### Ionisation energy and band gap of films with (11-20) faces

This table lists the ionisation energy and band gap of 11 films with (11-20) faces, calculated with PBE in VASP. The crystal structures were relaxed beforehand with r2SCAN.

<table>
<tr><th>crystal</th><th>crystal structure</th><th>film</th><th>ionisation energy (eV)</th><th>band gap (eV)</th></tr>
<tr><td>Zr2HfS6(11-20)</td><td>P-3m1</td><td>4.7 Å</td><td>5.18</td><td>0.39</td></tr>
<tr><td>CaCd2P2(11-20)</td><td>P-3m1</td><td>8.5 Å</td><td>4.31</td><td>0.74</td></tr>
<tr><td>GeSnTeSe(11-20)</td><td>R3m</td><td>8.4 Å</td><td>4.76</td><td>0.79</td></tr>
<tr><td>CdSe(11-20)</td><td>wurtzite</td><td>4.3 Å</td><td>5.90</td><td>2.17</td></tr>
<tr><td>KClO3(11-20)</td><td>R3m</td><td>5.7 Å</td><td>6.59</td><td>5.50</td></tr>
<tr><td>AlGaIn3Sb5(11-20)</td><td>R3m</td><td>4.5 Å</td><td>4.88</td><td>1.15</td></tr>
<tr><td>CdZnS2(11-20)</td><td>R3m</td><td>5.9 Å</td><td>5.92</td><td>2.04</td></tr>
<tr><td>MgCdSeS(11-20)</td><td>P3m1</td><td>8.3 Å</td><td>6.23</td><td>2.34</td></tr>
<tr><td>ScAlO3(11-20)</td><td>R3c</td><td>10.1 Å</td><td>6.61</td><td>3.88</td></tr>
<tr><td>Al2PN(11-20)</td><td>P3m1</td><td>5.2 Å</td><td>5.36</td><td>1.44</td></tr>
<tr><td>Si3Ge2Sn(11-20)</td><td>P3m1</td><td>8.1 Å, H-capped</td><td>4.58</td><td>1.21</td></tr>
</table>

- In general, a higher ionisation energy is accompanied by a larger band gap, with some exceptions.
- The tendency does not hold for Zr2HfS6(11-20) and Si3Ge2Sn(11-20). Although the ionisation energy of Zr2HfS6(11-20) is higher (5.18 eV compared with 4.58 eV), its band gap, 0.39 eV, is smaller than that of Si3Ge2Sn(11-20), 1.21 eV.
- Within the table, the ionisation energy is highest for ScAlO3(11-20), at 6.61 eV, and lowest for CaCd2P2(11-20), at 4.31 eV.